### Values of Fermi velocity and density of states near the Fermi level across crystals of two elements

For this entry we calculated the Fermi velocity and density of states near the Fermi level of 13 crystals of two elements, using PBE+SOC as implemented in Elk. We did not relax the structures again here. They come from an earlier relaxation with PBE. We list the mean atomic mass for reference only, since it comes from the formula and not from the calculations.

\begin{tabular}{lrrr}
\hline
crystal & mean atomic mass (u) & mean Fermi velocity (×10⁵ m/s) & DOS within 0.2 eV of the Fermi level (states/eV per atom) \\
\hline
GePb (zinc blende) & 139.9 & 8.000 & 0.170 \\
Ag3Au (Cu3Au type) & 130.1 & 10.281 & 0.275 \\
ZnAg3 (Cu3Au type) & 97.2 & 11.666 & 0.279 \\
CoSi2 (fluorite) & 38.4 & 7.318 & 0.352 \\
GaNi (CsCl type) & 64.2 & 6.995 & 0.457 \\
TlBi2 (P6/mmm) & 207.4 & 8.632 & 0.517 \\
HgBi2 (P6/mmm) & 206.2 & 7.757 & 0.520 \\
WC (zinc blende) & 97.9 & 3.857 & 0.524 \\
NiGe (CsCl type) & 65.7 & 6.235 & 0.531 \\
Co2P (antifluorite) & 49.6 & 4.692 & 0.547 \\
RuSi2 (fluorite) & 52.4 & 5.413 & 0.761 \\
FePt (CsCl type) & 125.5 & 2.583 & 1.386 \\
TiPd (CsCl type) & 77.1 & 3.467 & 1.585 \\
\hline
\end{tabular}

No crystal in the table has a density of states near the Fermi level above that of TiPd (1.585 states/eV per atom) or below that of GePb (0.170 states/eV per atom). On the whole, the Fermi velocity goes down as the density of states near the Fermi level goes up. Expect some exceptions. An exception to watch for is ZnAg3. Its density of states near the Fermi level of 0.279 states/eV per atom is above the 0.170 states/eV per atom of GePb, and still its Fermi velocity (11.666 ×10⁵ m/s) is higher than that of GePb (8.000 ×10⁵ m/s). The density of states near the Fermi level barely differs between HgBi2 (0.520 states/eV per atom) and WC (0.524 states/eV per atom). The Fermi velocity does: 7.757 ×10⁵ m/s against 3.857 ×10⁵ m/s.